The table lists the gap between filled and empty levels, change in volume per atom, distance to the site's neighbours and substitution energy of 9 point defects in crystals that contain silver, calculated with PBEsol in the unnamed plane-wave code.

| crystal | crystal structure | defect | gap between filled and empty levels (eV) | change in volume (%) | mean distance to neighbours (Å) | substitution energy (eV) |
|---|---|---|---|---|---|---|
| Ag2S3 | Fdd2 | Cu-doped, cell of 30 atoms | 1.054 | -5.54 | 2.2095 | -0.3 |
| CdAg2SiS4 | Pmn2_1 | Zn-doped, cell of 32 atoms | 1.095 | -1.70 | 2.3537 | -0.2 |
| ZnAg2SiS4 | Pc | O-doped, cell of 32 atoms | 1.624 | -1.36 | 2.2949 | -1.6 |
| ZnCuAgSnSe4 | I-4 | Hf-doped, cell of 32 atoms | 0.061 | -0.53 | 2.5276 | -1.8 |
| CuAgHgGeTe4 | I-4 | Cd-doped, cell of 40 atoms | 0.000 | -0.01 | 2.8271 | -0.4 |
| Mg2AlAgTe4 | I-42m | Ti-doped, cell of 40 atoms | 0.108 | 0.36 | 2.6684 | 0.6 |
| Al2CuAgTe4 | I-4 | Bi-doped, cell of 32 atoms | 0.000 | 0.50 | 2.7023 | 1.6 |
| CdCuAgSiS4 | I-4 | Tl-doped, cell of 32 atoms | 0.000 | 1.48 | 2.7262 | 1.1 |
| AgCSN | Pnnm | Bi-doped, cell of 32 atoms | 0.000 | 3.85 | 2.2179 | 2.0 |

Crystals with a larger gap between filled and empty levels tend to have a smaller change in volume per atom. For O-doped ZnAg2SiS4 and Cu-doped Ag2S3 the trend does not hold: O-doped ZnAg2SiS4 has the larger gap between filled and empty levels (1.624 eV, 1.054 eV for Cu-doped Ag2S3), and its change in volume per atom of -1.36 % is larger than the -5.54 % of Cu-doped Ag2S3. Mean gap between filled and empty levels: 0.015 eV for the 4 crystals that contain copper, 0.776 eV for the rest. Only neutral defects are considered. Atoms added or removed are taken from or returned to the pure elements.